**Computed ionisation energy, minimum direct gap and electron affinity of sheets that contain selenium**

The table lists 11 sheets that contain selenium. For each, it gives the ionisation energy, minimum direct gap and electron affinity. The values were calculated with HSE03 in VASP. Before these calculations, the structures were relaxed with PBEsol.

| crystal | ionisation energy (eV) | minimum direct gap (eV) | electron affinity (eV) |
|---|---|---|---|
| PbSe | 4.58 | 1.558 | 3.0 |
| GeSe | 4.41 | 1.188 | 3.2 |
| WSe2 | 5.38 | 2.011 | 3.4 |
| PtSe2 | 6.06 | 2.083 | 4.2 |
| BiSbTeSe2 | 5.83 | 1.508 | 4.6 |
| GeSnSb4Se8 | 5.32 | 0.860 | 4.7 |
| HfPtSe2S2 | 5.85 | 1.497 | 4.8 |
| ZrPtSe2S2 | 5.77 | 1.419 | 4.8 |
| Bi2Se3 | 6.25 | 1.656 | 4.9 |
| ZrSeS | 6.24 | 1.857 | 5.1 |
| SnSe2 | 6.39 | 1.643 | 5.1 |

A higher ionisation energy generally went with a larger electron affinity. This was a tendency, not a strict rule. PtSe2 went against this. Its ionisation energy was higher than that of ZrPtSe2S2 (6.06 eV against 5.77 eV). Yet its electron affinity was smaller: 4.2 eV against 4.8 eV. The ionisation energy was almost equal for WSe2 (5.38 eV) and GeSnSb4Se8 (5.32 eV). The electron affinity was not: 3.4 eV and 4.7 eV.